# Calculated band gaps for crystals of space group R3

Calculated quantities: band gaps. Set: 6 crystals of space group R3. Method: HSE06+D3(BJ). Program: the unnamed code. Prior to these calculations, all structures were relaxed with PBEsol. Unlike the other quantities, the mean atomic mass requires no calculation of the crystal. It is fixed by the formula.

```
crystal     band gap (eV)  mean atomic mass (u)
Mg2CdHg3O6           0.73                    72
MgZn3Cd2O6           2.25                    45
Li2TaNbO6            5.06                    38
Mg2Zn3CdO6           2.94                    38
YScAlInO6            5.08                    37
Y2ScAlO6             6.47                    35
```

Crystals with a higher mean atomic mass mostly have a smaller band gap. Splitting the table into the 3 crystals that contain cadmium and the remainder gives mean band gaps of 1.97 eV and 5.54 eV, respectively.

Synthesizability is outside the scope of these calculations, and some of the crystals exist only on paper.